The table lists the density, formation energy and effective hole mass of 7 crystals that contain gallium, calculated with WC in SIESTA.

| crystal | density (g/cm³) | formation energy (eV/atom) | hole mass (mₑ) |
|---|---|---|---|
| AlGaAu2S4 (I-4) | 6.11 | −0.4822 | 0.273 |
| Al2Ga3InN6 (P31m) | 5.43 | −0.9369 | 0.480 |
| Ga6AsP5 (C222) | 4.28 | −0.3816 | 0.176 |
| ScGa2InS6 (R3) | 4.10 | −0.9595 | 0.895 |
| Al3Ga3As4P2 (Cm) | 4.05 | −0.4209 | 0.206 |
| Ga2CdS4 (I-4) | 4.03 | −0.7164 | 0.444 |
| GaInS3 (Cc) | 3.97 | −0.7024 | 0.599 |

At the top of the effective hole mass scale stands ScGa2InS6 with 0.895 mₑ, at the bottom Ga6AsP5 with 0.176 mₑ. Crystals with a larger effective hole mass tend to have a lower formation energy. One departure from this trend concerns GaInS3 and Al2Ga3InN6. Although the effective hole mass of GaInS3 is larger (0.599 mₑ versus 0.480 mₑ), its formation energy is higher (−0.7024 eV/atom versus −0.9369 eV/atom). A mean effective hole mass of 0.658 mₑ is found for the 3 crystals that contain indium, compared with 0.275 mₑ for all others.